I computed the band gap and effective hole mass of 7 crystals of space group P2_1/c that contain selenium at the PBE level with VASP, and the table below summarizes the values. The mean atomic mass follows from the formula alone and is not a result of the calculations.

| crystal | band gap (eV) | hole mass (mₑ) | mean atomic mass (u) |
|---|---|---|---|
| LaAgTeSe | 0.66 | 0.28 | 113 |
| GePSe3 | 1.39 | 1.02 | 68 |
| MgBeSe4 | 1.31 | 0.37 | 58 |
| BaPSe3 | 2.15 | 1.09 | 81 |
| SiPSe3 | 1.33 | 1.48 | 59 |
| SnPSe3 | 1.29 | 0.84 | 77 |
| K3GaSe3 | 2.06 | 2.00 | 61 |

The smallest band gap in this set is that of LaAgTeSe (0.66 eV), and the largest is that of BaPSe3 (2.15 eV). As a rule, though with some exceptions, I find a larger effective hole mass for crystals whose band gap is larger. The tendency does not hold for GePSe3 and SiPSe3. The band gap of GePSe3 is larger (1.39 eV, against 1.33 eV for SiPSe3). Its effective hole mass is smaller (1.02 mₑ, against 1.48 mₑ). The band gap of MgBeSe4 (1.31 eV) is close to that of SiPSe3 (1.33 eV), whereas the effective hole mass is 0.37 mₑ for MgBeSe4 and 1.48 mₑ for SiPSe3. Along SiPSe3 1.33 eV, GePSe3 1.39 eV, SnPSe3 1.29 eV, where only one element changes down a group, the band gap is not monotonic.